**Computed minimum direct gap and mean nearest-neighbour distance in a set of films with (0001) faces**

The table below lists minimum direct gap and mean nearest-neighbour distance for 11 films with (0001) faces, calculated with PBE in GPAW.

```
crystal       crystal structure    film  minimum direct gap (eV)  mean nearest-neighbour distance (Å)
SiO2(0001)               P3_221   7.3 Å                    3.518                                1.601
GeO2(0001)               P3_121  11.6 Å                    3.568                                1.771
MgSiO3(0001)                R-3   9.1 Å                    4.192                                1.829
Sn3N4(0001)              P6_3/m   3.5 Å                    1.295                                2.031
LuF3(0001)                P-3c1   6.8 Å                    6.614                                2.269
Y2O3(0001)                P-3m1  11.8 Å                    4.218                                2.279
Li3Bi(0001)            P6_3/mmc   8.5 Å                    0.969                                2.728
Na3P(0001)             P6_3/mmc  17.7 Å                    0.457                                2.899
Te(0001)                 P3_121   6.0 Å                    0.863                                3.090
K3P(0001)              P6_3/mmc  15.2 Å                    0.336                                3.345
Rb3Bi(0001)            P6_3/mmc   5.8 Å                    0.294                                3.868
```

As a tendency, the crystals whose minimum direct gap is larger show a smaller mean nearest-neighbour distance. One departure from this concerns LuF3(0001) and SiO2(0001). Although the minimum direct gap of LuF3(0001) is larger, at 6.614 eV against 3.518 eV, its mean nearest-neighbour distance is larger, at 2.269 Å against 1.601 Å. For the 4 entries that contain oxygen, the mean minimum direct gap comes to 3.874 eV. The rest of the table averages 1.547 eV. Of all entries, LuF3(0001) has the largest minimum direct gap (6.614 eV) and Rb3Bi(0001) the smallest (0.294 eV).